We calculated the effective hole mass, formation energy and effective electron mass of 10 crystals that contain aluminium. The method was HSE06, and the program was the unnamed code.

\begin{tabular}{lrrrr}
\hline
crystal & structure & hole mass (mₑ) & formation energy (eV/atom) & electron mass (mₑ) \\
\hline
ScAlIn2O6 & C2/m & 1.48 & -2.413 & 0.33 \\
BaTiAl2O6 & R32 & 1.01 & -2.766 & 0.92 \\
ScAlGa2O6 & C2/m & 1.20 & -2.522 & 0.37 \\
AlIn2AsP2 & Cm & 0.23 & -0.452 & 0.11 \\
AlInSbAs & P3m1 & 0.16 & -0.341 & 0.07 \\
Y2ScAlO6 & C2/m & 1.04 & -3.539 & 0.87 \\
ScAl3C3 & P6\_3/mmc & 0.33 & -0.487 & 0.36 \\
BaHfAl2O6 & R32 & 1.00 & -2.964 & 0.54 \\
Lu2ScAlO6 & C2/m & 1.17 & -3.481 & 0.53 \\
La2ScAlO6 & C2/m & 1.40 & -3.546 & 0.71 \\
\hline
\end{tabular}

In most cases, a crystal with a higher formation energy has a smaller effective electron mass. This is a tendency, not a law. Lu2ScAlO6 and BaTiAl2O6 are a counterexample. With -2.766 eV/atom against -3.481 eV/atom, BaTiAl2O6 has the higher formation energy. But its effective electron mass is larger: 0.92 mₑ, against 0.53 mₑ for Lu2ScAlO6. AlInSbAs has the highest formation energy in the table, -0.341 eV/atom. La2ScAlO6 has the lowest, -3.546 eV/atom.